Below are band gaps of 20 crystals that contain gallium. They come from vdW-DF calculations run in SIESTA. The geometries used here were relaxed with r2SCAN first. The mean atomic mass is not a result of the calculations. It follows from the formula.

```
crystal,mean atomic mass (u),band gap (eV)
Ga2Mo (P6_3/mmc),78,0.000
RbGa6Au4 (P-6m2),117,0.000
AlGa4As4P (Imm2),64,1.099
HfZn3AlGa2 (C2/c),77,0.000
Ga2CoNi (P4mm),64,0.000
HfZn3AlGa2 (P1),77,0.000
NbGaO4 (P2/c),38,3.089
GaIn4N5 (R-3m),60,0.334
Sc3GaO6 (R3),30,4.339
GaInAs2 (P3m1),84,0.000
GaInCu2O4 (C2/m),47,0.691
Ga4Sb3As (Pmm2),90,0.000
GaIn3P4 (Cm),67,0.729
Ga4Sb3As (Amm2),90,0.000
Ga2CoNi (P4/mmm),64,0.000
Ga2InAsP2 (Cm),65,0.990
GaInO3 (R32),47,1.837
AlGa3InAs4P (Cm),68,0.678
AlGaIn3As4P (Cm),77,0.379
Al4GaN5 (R-3m),25,3.351
```

The mean band gap is 2.489 eV among the 4 crystals that contain oxygen. It is 0.472 eV among the others. Crystals with a higher mean atomic mass mostly have a smaller band gap. One exception involves AlGaIn3As4P and Ga2CoNi (P4mm). Of the two, AlGaIn3As4P has the higher mean atomic mass, 77 u to 64 u. Its band gap, at 0.379 eV, is larger than the 0.000 eV of Ga2CoNi (P4mm).